Computed ionisation energy, minimum direct gap and surface energy of films with (001) faces

Calculations with r2SCAN, performed in VASP, yield the ionisation energy, minimum direct gap and surface energy of the 13 films with (001) faces listed below.

| crystal | crystal structure | film | ionisation energy (eV) | minimum direct gap (eV) | surface energy (J/m²) |
|---|---|---|---|---|---|
| YSc2N3(001) | Cmcm | 7.0 Å | 3.4 | 0.77 | 1.173 |
| In2AsP(001) | P2_13 | 11.1 Å | 5.2 | 0.80 | 0.518 |
| RuSe2(001) | Pa-3 | 9.0 Å | 5.1 | 0.84 | 1.052 |
| ZnSb(001) | Pbca | 8.1 Å | 4.8 | 0.93 | 0.354 |
| Li9Bi2Sb(001) | Immm | 21.0 Å | 4.1 | 1.08 | 0.568 |
| PbS(001) | rock salt | 14.9 Å | 4.4 | 1.09 | 0.250 |
| TiO2(001) | rutile | 4.4 Å | 5.6 | 1.82 | 2.255 |
| SrTe(001) | rock salt | 13.4 Å | 4.7 | 2.28 | 0.331 |
| AgReO4(001) | I4_1/a | 8.7 Å | 7.4 | 2.32 | 0.281 |
| YbS(001) | rock salt | 8.5 Å | 5.0 | 2.72 | 0.622 |
| CsGaS2(001) | C2/c | 8.3 Å | 5.5 | 3.17 | 0.440 |
| TaAlO4(001) | P2/c | 7.3 Å | 6.9 | 3.43 | 1.786 |
| ZnF2(001) | rutile | 6.3 Å | 8.3 | 4.58 | 0.780 |

The minimum direct gap and the ionisation energy tend to rise together across the table. An exception is PbS(001) compared with In2AsP(001). Although PbS(001) has the larger minimum direct gap, 1.09 eV against 0.80 eV, its ionisation energy of 4.4 eV is lower than the 5.2 eV of In2AsP(001). Another case of this kind concerns SrTe(001) and RuSe2(001). Although the minimum direct gap of SrTe(001) (2.28 eV) is larger than that of RuSe2(001) (0.84 eV), the ionisation energy of SrTe(001), 4.7 eV, is lower than the 5.1 eV found for RuSe2(001). With almost equal minimum direct gap, at 2.28 eV for SrTe(001) and 2.32 eV for AgReO4(001), the two crystals differ distinctly in ionisation energy, at 4.7 eV and 7.4 eV respectively. The highest ionisation energy in the table belongs to ZnF2(001), with 8.3 eV, and the lowest to YSc2N3(001), with 3.4 eV. Of the crystals listed, 3 contain oxygen. Their mean ionisation energy is 6.6 eV, while that of the others is 5.0 eV.